Point defects in crystals that contain phosphorus and their defect formation energy, outward shift of the neighbours and maximum gap near the Fermi level

The following table holds calculated defect formation energy, outward shift of the neighbours and maximum gap near the Fermi level for 7 point defects in crystals that contain phosphorus. VASP 6.6.1 was used with r2SCAN for all of them.

| crystal | crystal structure | defect | defect formation energy (eV) | mean outward shift of neighbours (Å) | max. gap near the Fermi level (eV) |
|---|---|---|---|---|---|
| Ga5BP6 | P3m1 | B-on-Ga antisite (site 2 of 5), cell of 36 atoms | 0.9 | -0.277 | 0.82 |
| Sr3P4 | Fdd2 | P vacancy (7-fold site), cell of 27 atoms | 2.1 | -0.084 | 1.07 |
| Al4As3P | R3m | P-on-As antisite (site 1 of 3), cell of 32 atoms | -0.2 | -0.053 | 1.71 |
| GaAlP2 | R3m | Al vacancy, cell of 27 atoms | 3.4 | 0.025 | 0.65 |
| Ga3PO7 | R3m | O vacancy (3-fold site), cell of 32 atoms | 5.1 | 0.028 | 3.31 |
| AlP | wurtzite | P-on-Al antisite, cell of 36 atoms | 1.9 | 0.030 | 0.79 |
| Ba2TlPCl2 | P-6m2 | Cl-on-P antisite, cell of 24 atoms | -3.2 | 0.165 | 0.69 |

- The O vacancy in Ga3PO7 has the highest defect formation energy, with 5.1 eV. The Cl-on-P antisite in Ba2TlPCl2 has the lowest, with -3.2 eV.
- The defect formation energy does not tell us much about the maximum gap near the Fermi level here.
- Take the 3 crystals that contain gallium. Their defect formation energies average 3.1 eV. The remaining crystals average 0.1 eV.

The defect energies assume neutral defects. They also assume that atoms go to or come from the pure elements.